### Table of shear modulus, bulk modulus and formation energy for crystals that contain selenium

We calculated the shear modulus, bulk modulus and formation energy of 11 crystals that contain selenium with SevenNet-0, using SevenNet, and collected the results in this table.

```
crystal,structure,shear modulus (GPa),bulk modulus (GPa),formation energy (eV/atom)
GeSe,rock salt,39.3,62.90,-0.200
Pb4Te3Se,Pmmm,20.8,38.78,-0.466
Ge6SeS5,P2/m,19.9,41.06,-0.155
Li2Ga2SeS3,C2,18.0,36.26,-0.997
MgCd4HgSe4S2,Cm,14.2,46.06,-0.652
Al2SeS,Pmn2_1,11.2,18.43,-0.699
Mg2Hg2Te3Se,Pm,10.6,36.68,-0.557
Cd8Te4Se3S,P3m1,9.4,36.59,-0.541
CuSeCN,P6_3mc,8.1,32.31,0.183
ScBiSb2Te3Se3,Pm,5.5,11.77,-0.539
Cs4GaB3Se12,P1,3.4,9.53,-0.647
```

On the whole, a higher shear modulus goes along with a higher bulk modulus in this table. Pb4Te3Se doesn't follow this tendency: its shear modulus is higher than that of MgCd4HgSe4S2 (20.8 GPa against 14.2 GPa), yet its bulk modulus is lower (38.78 GPa against 46.06 GPa). At 39.3 GPa, the shear modulus of GeSe is the highest shear modulus here. The lowest shear modulus is that of Cs4GaB3Se12, at 3.4 GPa.